The table below lists density of states near the Fermi level, mean nearest-neighbour distance and work function for 8 films with (010) faces. All values were calculated at the PBE level with CP2K.

| crystal | crystal structure | film | DOS within 0.2 eV of the Fermi level (states/eV per atom) | mean nearest-neighbour distance (Å) | work function (eV) |
|---|---|---|---|---|---|
| PtIrSi2(010) | P2_1/m | 7.1 Å | 0.5 | 2.363 | 4.92 |
| TiIrSi2(010) | – | 9 Å, Si at the surface | 0.7 | 2.400 | 4.82 |
| TiAl3CuPt(010) | Amm2 | 3.7 Å | 0.7 | 2.544 | 3.87 |
| NiAs2(010) | Pnnm | 8.6 Å | 0.5 | 2.351 | 4.71 |
| WP2(010) | Cmc2_1 | 16.6 Å | 0.3 | 2.288 | 5.07 |
| HfTiV2S4(010) | – | 12 Å, Hf at the surface | 0.7 | 2.372 | 3.58 |
| TiGe2(010) | Fddd | 6.4 Å | 0.5 | 2.630 | 4.68 |
| NbMo(010) | – | 9 Å, Mo at the surface | 0.9 | 2.730 | 4.67 |

NbMo(010) has the largest mean nearest-neighbour distance in this set (2.730 Å). The smallest value is that of WP2(010) (2.288 Å). A higher density of states near the Fermi level mostly goes with a larger mean nearest-neighbour distance in this set. The tendency does not hold for HfTiV2S4(010) compared with TiGe2(010). With a higher density of states near the Fermi level (0.7 states/eV per atom, against 0.5 states/eV per atom for TiGe2(010)), HfTiV2S4(010) has a smaller mean nearest-neighbour distance, 2.372 Å against 2.630 Å.